Lattice parameter c and volume per atom, calculated for crystals of space group R-3m that contain iodine

Below are 8 crystals of space group R-3m that contain iodine with their lattice parameter c and volume per atom. All values were calculated with PBEsol using CP2K.

```
crystal    c (Å)  volume per atom (Å³)
Cu2ICl   17.8806                  19.3
Au2ICl   18.4921                  23.0
Mg2PI    20.5858                  24.0
Ca2PI    22.1020                  29.2
Sr2IN    23.0835                  26.7
Sr2PI    23.3152                  34.0
Sr2AsI   23.3507                  35.6
Ba2PI    24.8861                  39.9
```

The lattice parameter c and the volume per atom broadly move together: crystals with a larger lattice parameter c generally have a larger volume per atom. Compare Sr2IN with Ca2PI: the lattice parameter c is 23.0835 Å against 22.1020 Å, so larger for Sr2IN, while the volume per atom of Sr2IN is smaller, 26.7 Å³ against 29.2 Å³.

With lattice parameter c values of 23.0835 Å and 23.3507 Å, Sr2IN and Sr2AsI are nearly matched, while their volume per atom values of 26.7 Å³ and 35.6 Å³ are not. The volume per atom of Ba2PI is the largest in the table, at 39.9 Å³, and that of Cu2ICl the smallest, at 19.3 Å³.